A survey of volume per atom and density in crystals that contain indium

The table below lists the calculated volume per atom and density of 20 crystals that contain indium, obtained with PET-OMAD-S in UPET 0.3.1. Unlike the other columns, the mean atomic mass comes from the formula alone rather than from the calculations.

| crystal | mean atomic mass (u) | volume per atom (Å³) | density (g/cm³) |
|---|---|---|---|
| In2AgAu4Sn (Pmm2) | 156 | 19.782 | 13.1 |
| In4Cu7Pd (P-3m1) | 84 | 14.725 | 9.5 |
| Nb6InSn (Pm-3) | 99 | 18.203 | 9.0 |
| InCu (P4/mmm) | 89 | 16.647 | 8.9 |
| Nb2InC (P6_3/mmc) | 78 | 15.506 | 8.4 |
| Ba3In2O6 (I4/mmm) | 67 | 17.173 | 6.5 |
| AlGaIn2Te4 (I222) | 105 | 28.255 | 6.1 |
| YIn2Cu3O6 (C2/m) | 50 | 14.133 | 5.9 |
| Al2GaIn3N6 (Cm) | 46 | 13.088 | 5.8 |
| Ga3In4BSb8 (P3m1) | 103 | 29.881 | 5.7 |
| GaInSb2 (Pmn2_1) | 107 | 31.451 | 5.7 |
| Ga4In2SbAs3P2 (P1) | 76 | 24.410 | 5.2 |
| In3Sb3As2P4 (Cm) | 82 | 27.008 | 5.0 |
| Al3Ga2InN6 (Cm) | 35 | 11.533 | 5.0 |
| Sc10GaInN12 (C2/m) | 33 | 11.132 | 5.0 |
| Al2InN3 (Cm) | 35 | 11.971 | 4.9 |
| AlIn4As2P3 (Cm) | 73 | 25.352 | 4.8 |
| Al5In3Sb4As2P2 (Cm) | 74 | 26.923 | 4.5 |
| AlGaIn2P4 (Pm) | 56 | 22.681 | 4.1 |
| Al2GaInP4 (Amm2) | 45 | 21.541 | 3.5 |

There is a general trend for the mean atomic mass to be higher where the volume per atom is larger. Still, there are departures from the trend, such as AlGaIn2P4 and In4Cu7Pd. Here AlGaIn2P4 has the larger volume per atom, at 22.681 Å³ against 14.725 Å³, while its mean atomic mass is lower, at 56 u against 84 u.